Using PBEsol within SIESTA 5.4.2, we calculated the density of states near the Fermi level and lattice parameter a of 12 crystals of space group P4/mmm that contain sulfur. The results are collected in the table.

| crystal | DOS within 0.2 eV of the Fermi level (states/eV per atom) | a (Å) |
|---|---|---|
| Cd2Hg2SO3 | 0.097 | 3.5524 |
| Zn2SeS | 0.164 | 3.6575 |
| GaInS2 | 0.370 | 3.8585 |
| RuPbSO2 | 0.688 | 3.9320 |
| SrRuSO2 | 0.668 | 3.9333 |
| Ga2TeS | 0.325 | 3.9463 |
| HgGeTeS | 0.278 | 4.0190 |
| CdHgTeS | 0.273 | 4.0306 |
| Cd2TeS | 0.226 | 4.0653 |
| HgPbSeS | 0.232 | 4.0734 |
| BaRuSO2 | 0.755 | 4.1007 |
| BaTi2SnS6 | 0.302 | 4.7460 |

For the crystals listed, the density of states near the Fermi level shows no evident dependence on the lattice parameter a.